**Calculated shear modulus and elastic constant C33 for crystals of space group R-3m**

We calculated the shear modulus and elastic constant C33 of 14 crystals of space group R-3m with WC in SIESTA, and the table collects the results.

| crystal | shear modulus (GPa) | C33 (GPa) |
|---|---|---|
| Ta2Al3Co | 119.12 | 356 |
| MgZrN2 | 133.11 | 340 |
| Mg3ZnO4 | 111.53 | 337 |
| NiO | 75.04 | 252 |
| BaPbF6 | 21.17 | 128 |
| Hg2SeS | 26.50 | 114 |
| InAgS2 | 23.08 | 105 |
| RbYS2 | 29.17 | 83 |
| KYS2 | 30.41 | 77 |
| LiYS2 | 34.96 | 77 |
| NaYS2 | 31.96 | 68 |
| LiSbSe2 | 29.45 | 64 |
| Tl2BrCl | 8.13 | 28 |
| In2BrCl | 5.93 | 25 |

The highest elastic constant C33 belongs to Ta2Al3Co, at 356 GPa. The lowest belongs to In2BrCl, at 25 GPa. Comparing any two crystals, the one with the higher shear modulus usually has the higher elastic constant C33 too.

For NaYS2 and BaPbF6, the shear modulus is 31.96 GPa and 21.17 GPa, and the elastic constant C33 is 68 GPa and 128 GPa. Here the crystal with the higher shear modulus has the lower elastic constant C33, against the tendency. Replacing one element by the next one down its group does not shift the elastic constant C33 the same way each time: LiYS2 77 GPa, NaYS2 68 GPa, KYS2 77 GPa, RbYS2 83 GPa.